### Calculated elastic constant C44, mean nearest-neighbour distance, elastic constant C13 and elastic constant C33 of crystals that contain tin

Listed below are the elastic constant C44, mean nearest-neighbour distance, elastic constant C13 and elastic constant C33 of 9 crystals that contain tin, as calculated using PBEsol and the unnamed code.

```json
[
  {"crystal": "CaSnO2 (P4mm)", "C44 (GPa)": 2.69, "mean nearest-neighbour distance (Å)": 2.1911, "C13 (GPa)": 18.76, "C33 (GPa)": 23},
  {"crystal": "In2Ag2SnSb (P-4m2)", "C44 (GPa)": 2.34, "mean nearest-neighbour distance (Å)": 2.8724, "C13 (GPa)": 53.86, "C33 (GPa)": 78},
  {"crystal": "SiSn5 (P-3m1)", "C44 (GPa)": 21.64, "mean nearest-neighbour distance (Å)": 2.7114, "C13 (GPa)": 25.19, "C33 (GPa)": 84},
  {"crystal": "HgSnPb2Te4 (P4/mmm)", "C44 (GPa)": 8.64, "mean nearest-neighbour distance (Å)": 3.1404, "C13 (GPa)": 18.98, "C33 (GPa)": 90},
  {"crystal": "TiSnPb2O6 (P4mm)", "C44 (GPa)": 37.87, "mean nearest-neighbour distance (Å)": 2.0466, "C13 (GPa)": 84.61, "C33 (GPa)": 127},
  {"crystal": "InAuPdSn (P3m1)", "C44 (GPa)": 45.81, "mean nearest-neighbour distance (Å)": 2.7318, "C13 (GPa)": 85.88, "C33 (GPa)": 179},
  {"crystal": "InNiAuSn (P3m1)", "C44 (GPa)": 52.34, "mean nearest-neighbour distance (Å)": 2.6118, "C13 (GPa)": 82.68, "C33 (GPa)": 195},
  {"crystal": "GeSnO4 (P-42_1m)", "C44 (GPa)": 105.11, "mean nearest-neighbour distance (Å)": 1.9261, "C13 (GPa)": 151.54, "C33 (GPa)": 466},
  {"crystal": "Ge5SnN8 (R-3m)", "C44 (GPa)": 137.25, "mean nearest-neighbour distance (Å)": 1.9449, "C13 (GPa)": 87.39, "C33 (GPa)": 467}
]
```

The mean nearest-neighbour distance is largest for HgSnPb2Te4 (3.1404 Å) and smallest for GeSnO4 (1.9261 Å). As a rule, though not without exceptions, crystals whose mean nearest-neighbour distance is larger have a lower elastic constant C44. An exception is InAuPdSn: its mean nearest-neighbour distance (2.7318 Å) is larger than that of CaSnO2 (2.1911 Å), yet its elastic constant C44 (45.81 GPa) is higher than that of CaSnO2 (2.69 GPa).